## The Young's modulus, elastic constant C44 and lattice parameter a of crystals with the cubic Laves structure

The table below lists the Young's modulus, elastic constant C44 and lattice parameter a of 18 crystals with the cubic Laves structure, all calculated with MACE-MPA-0 in MACE 0.3.16.

```
crystal	Young's modulus (GPa)	C44 (GPa)	a (Å)
CsHg2	7.55	2.80	9.768
KBi2	22.41	8.72	9.597
NaBi2	19.88	10.24	9.355
KSb2	32.87	13.26	9.188
CsP2	63.61	13.68	8.346
SrAl2	84.11	35.34	8.273
YAl2	131.03	52.07	7.878
LiAg2	55.67	29.59	7.869
ErAl2	142.31	57.28	7.835
ThIr2	129.13	62.51	7.709
YZn2	92.30	35.17	7.699
ScAl2	168.49	68.49	7.599
HfZn2	150.16	56.70	7.333
MgRu2	126.01	58.08	7.275
V2W	261.99	107.58	7.010
V2Mo	197.04	84.36	6.984
ZrCo2	122.23	50.53	6.933
Co2Mo	237.84	95.08	6.610
```

As a rule of thumb, the elastic constant C44 follows the Young's modulus here. A crystal whose Young's modulus is higher mostly has an elastic constant C44 that is higher. Compare HfZn2 and ThIr2: the Young's modulus is higher for HfZn2 (150.16 GPa, against 129.13 GPa), while the elastic constant C44 is lower (56.70 GPa, against 62.51 GPa). No crystal here exceeds V2W in elastic constant C44, which reaches 107.58 GPa, and none falls below CsHg2, at 2.80 GPa.